### Computed mean nearest-neighbour distance and density for crystals that contain selenium

Below are 7 crystals that contain selenium, each with its mean nearest-neighbour distance and density as calculated with PET-OMAD-S in UPET 0.3.1.

```
crystal	mean nearest-neighbour distance (Å)	density (g/cm³)
Ge2SnTeSe2 (Imm2)	2.7652	6.120
Sc2PbSe4 (Pnma)	2.7302	6.099
ScInSe3 (I-4m2)	2.6037	5.108
TiSn3Te3SeS4 (Cm)	2.5977	5.307
Zn3Se2S (P3m1)	2.3767	5.021
As2Se5 (Fdd2)	2.3680	4.459
Zn3SeS2 (Cc)	2.3372	4.646
```

Zn3SeS2 marks the lower end of the mean nearest-neighbour distance values with 2.3372 Å, and Ge2SnTeSe2 the upper end with 2.7652 Å. A larger mean nearest-neighbour distance tends to go with a higher density in this table. Counter to this tendency, the density of ScInSe3 (5.108 g/cm³) is lower than that of TiSn3Te3SeS4 (5.307 g/cm³), even though the mean nearest-neighbour distance of ScInSe3 is larger (2.6037 Å vs 2.5977 Å).